**Volume per atom and formation energy in a set of crystals of space group Fmm2 that contain germanium**

Listed below are 6 crystals of space group Fmm2 that contain germanium together with their volume per atom and formation energy, as obtained from calculations with PBEsol in VASP. Unlike the other columns, the mean atomic mass is derived from the formula alone and not from the calculations.

| crystal | mean atomic mass (u) | volume per atom (Å³) | formation energy (eV/atom) |
|---|---|---|---|
| ZnAg2GeSe2S2 | 72 | 22.491 | -0.3080 |
| ZnAu2GeSe2S2 | 94 | 22.384 | -0.1874 |
| ZnCu2GeSe2S2 | 61 | 19.772 | -0.4038 |
| Ti2V2SiGe3 | 55 | 14.544 | -0.3921 |
| Ti2V2Si3Ge | 44 | 13.959 | -0.4551 |
| W3Si4Ge2 | 90 | 13.890 | -0.2849 |

The mean atomic mass and the formation energy show a broad tendency to go together. Crystals with a higher mean atomic mass mostly also have a higher formation energy. The trend does not hold for all pairs. The mean atomic mass of ZnCu2GeSe2S2 is higher than that of Ti2V2SiGe3 (61 u against 55 u), but its formation energy is lower (-0.4038 eV/atom against -0.3921 eV/atom). The highest formation energy in the table belongs to ZnAu2GeSe2S2 (-0.1874 eV/atom), whereas the lowest formation energy is found for Ti2V2Si3Ge (-0.4551 eV/atom).